The table lists mean nearest-neighbour distance, formation energy and minimum direct gap for 9 crystals that contain oxygen, calculated with r2SCAN in VASP 6.6.1.

| crystal | structure | mean nearest-neighbour distance (Å) | formation energy (eV/atom) | minimum direct gap (eV) |
|---|---|---|---|---|
| BaSrBi2O6 | Cm | 2.2377 | -2.0183 | 1.3 |
| WMoO6 | Cmm2 | 1.7739 | -2.2052 | 1.5 |
| Al2CuAgO4 | P-6m2 | 1.9179 | -2.2848 | 2.3 |
| HfTiPb2O6 | P4/mmm | 2.1453 | -2.6834 | 2.0 |
| LaNb2AlO8 | Cm | 1.9100 | -3.0917 | 3.5 |
| BaZr2PbO6 | Pmm2 | 2.1908 | -3.2004 | 4.1 |
| Sc3Al3WO12 | R3 | 1.9035 | -3.2643 | 3.9 |
| SrZrO3 | P4/mbm | 2.2010 | -3.6284 | 4.0 |
| HfO2 | I4_1/amd | 2.0505 | -3.8996 | 5.3 |

Of all entries, BaSrBi2O6 has the highest formation energy, at -2.0183 eV/atom, and HfO2 the lowest, at -3.8996 eV/atom. Where the formation energy is higher, the minimum direct gap is usually smaller. This does not hold for Al2CuAgO4 and HfTiPb2O6. Although Al2CuAgO4 has the higher formation energy (-2.2848 eV/atom against -2.6834 eV/atom), its minimum direct gap of 2.3 eV is larger than the 2.0 eV of HfTiPb2O6.